Calculated values of elastic constants C33 follow for 8 crystals that contain aluminium. Method: PET-OMAD-S. Program: UPET 0.3.1. The mean atomic mass comes from the formula, not from the calculations.

```
crystal     structure  C33 (GPa)  mean atomic mass (u)
KNaAl2Te4        I422       66.5                    78
Al3Cu2Ir       P4/mmm      202.1                    67
AlIn4P5           R3m      128.4                    64
AlGa2In2P5      I-4m2      107.1                    55
Al2Ga2SbP3       P3m1      153.4                    51
AlInS3       P6_3/mmc      151.8                    48
ScAlInN3        P-3m1      439.6                    38
AlCN2        P6_3/mmc      777.4                    17
```

AlCN2 has the highest elastic constant C33 in the table, at 777.4 GPa, and KNaAl2Te4 the lowest, at 66.5 GPa. On the whole, the mean atomic mass is lower where the elastic constant C33 is higher. Al3Cu2Ir and AlGa2In2P5 are an exception. The elastic constant C33 of Al3Cu2Ir, 202.1 GPa, exceeds that of AlGa2In2P5, 107.1 GPa, yet the mean atomic mass of Al3Cu2Ir is higher: 67 u against 55 u.